The table below lists the Young's modulus, band gap and bulk modulus of 6 crystals of space group I4mm, all calculated with PBEsol in Quantum ESPRESSO 7.5.

```json
[
  {"crystal": "AlInO2", "Young's modulus (GPa)": 100.4, "band gap (eV)": 2.301, "bulk modulus (GPa)": 111.02},
  {"crystal": "HfTiN2O", "Young's modulus (GPa)": 120.3, "band gap (eV)": 0.967, "bulk modulus (GPa)": 169.14},
  {"crystal": "BaSrTiO4", "Young's modulus (GPa)": 163.2, "band gap (eV)": 1.915, "bulk modulus (GPa)": 123.79},
  {"crystal": "VSiGe", "Young's modulus (GPa)": 303.9, "band gap (eV)": 0.000, "bulk modulus (GPa)": 164.62},
  {"crystal": "Hf2NbCN2", "Young's modulus (GPa)": 445.1, "band gap (eV)": 0.000, "bulk modulus (GPa)": 288.81},
  {"crystal": "HfTaNbC3", "Young's modulus (GPa)": 525.8, "band gap (eV)": 0.000, "bulk modulus (GPa)": 305.86}
]
```

The 3 crystals that contain oxygen have a mean band gap of 1.728 eV. For the others, the mean is 0.000 eV. Next, compare Young's modulus and band gap. In this table, a higher Young's modulus usually goes along with a smaller band gap. Exceptions do occur, such as BaSrTiO4 compared with HfTiN2O. With 163.2 GPa against 120.3 GPa, BaSrTiO4 has the higher Young's modulus, but its band gap (1.915 eV) is larger than that of HfTiN2O (0.967 eV). Band gaps calculated with PBEsol are usually smaller than measured ones. These results do not tell us which of the crystals can be made. Some of them have only ever existed on paper.